Films with (110) faces: surface energy and mean nearest-neighbour distance

The table lists the surface energy and mean nearest-neighbour distance of 10 films with (110) faces. All values were calculated with PET-OMat-S in UPET.

```
crystal       crystal structure    film  surface energy (J/m²)  mean nearest-neighbour distance (Å)
NiPt(110)                P4/mmm  13.3 Å                   2.13                               2.6157
Li2SnPb(110)            Heusler   9.9 Å                   0.40                               3.0461
Ni(110)                     fcc  12.2 Å                   2.45                               2.4258
Al2RhOs(110)            Heusler  16.9 Å                   2.18                               2.5861
InSe(110)             rock salt   6.3 Å                   0.23                               2.8843
Ti2ZnPd(110)               P4mm   6.8 Å                   1.59                               2.6452
InTe(110)             rock salt  11.1 Å                   0.25                               3.0649
VNiPt(110)                 Imm2   4.3 Å                   1.96                               2.4180
Mn2RuSi(110)              F-43m   4.1 Å                   2.22                               2.4728
AlN(110)            zinc blende  15.5 Å                   2.27                               1.8762
```

The surface energy of Ni(110) is the highest in this set, at 2.45 J/m². At the other end, InSe(110) has a surface energy of 0.23 J/m². There is an inverse tendency between mean nearest-neighbour distance and surface energy. Crystals with a larger mean nearest-neighbour distance mostly show a lower surface energy. Compare Al2RhOs(110) with VNiPt(110). The mean nearest-neighbour distance is 2.5861 Å for Al2RhOs(110) and 2.4180 Å for VNiPt(110). The surface energy, however, is 2.18 J/m² for Al2RhOs(110) and 1.96 J/m² for VNiPt(110), so that of Al2RhOs(110) is higher. Averaged over the 3 crystals that contain nickel, the surface energy is 2.18 J/m². Averaged over the rest, it is 1.31 J/m².